Using VASP 6.6.1 at the PBEsol level, we have calculated the maximum shift of a host atom, defect formation energy and outward shift of the neighbours of 12 point defects in crystals that contain selenium, and the table below sets them side by side.

| crystal | crystal structure | defect | max. shift of a host atom (Å) | defect formation energy (eV) | mean outward shift of neighbours (Å) |
|---|---|---|---|---|---|
| Li2Sb2Se3S | Cm | Li-on-S antisite, cell of 32 atoms | 1.19 | 1.1 | 0.181 |
| LaLuSc2Se6 | P3m1 | La-on-Sc antisite (site 2 of 2), cell of 30 atoms | 0.22 | −1.1 | 0.156 |
| CdHgTeSe | R3m | Te-on-Hg antisite, cell of 28 atoms | 0.20 | 1.6 | 0.098 |
| MnSe | rock salt | Mn vacancy, cell of 27 atoms | 0.11 | 0.3 | 0.070 |
| Mg2Pb2Se3S | Cm | Se-on-S antisite (next to 2 Mg and 4 Pb), cell of 32 atoms | 0.07 | 0.1 | 0.059 |
| PdSbSe | P2_13 | Sb vacancy, cell of 23 atoms | 0.10 | 2.0 | 0.011 |
| PdPtSe4 | P2_1/c | Pd-on-Pt antisite, cell of 24 atoms | 0.02 | −0.1 | 0.007 |
| MgZnSe2 | P3m1 | Zn vacancy, cell of 35 atoms | 0.29 | 3.6 | −0.016 |
| TiSn3Se4S4 | C2/m | Se-on-Sn antisite (next to 2 S and 4 Se), cell of 24 atoms | 0.08 | 1.4 | −0.057 |
| Cd2TeSe | R3m | Se-on-Te antisite, cell of 28 atoms | 0.13 | −0.4 | −0.131 |
| Cd2SeS | P3m1 | Cd vacancy (next to 1 S and 3 Se), cell of 31 atoms | 0.20 | 3.3 | −0.196 |
| CdSe2 | Pa-3 | Se vacancy, cell of 23 atoms | 0.34 | 0.8 | −0.335 |

The defect formation energy does not appear to follow the maximum shift of a host atom in any clear way across this table. Of the crystals in the table, the Zn vacancy in MgZnSe2 has the highest defect formation energy, 3.6 eV, and the La-on-Sc antisite in LaLuSc2Se6 the lowest, −1.1 eV.

All defects are taken to be neutral, and their energies are given for atoms exchanged with the pure elements.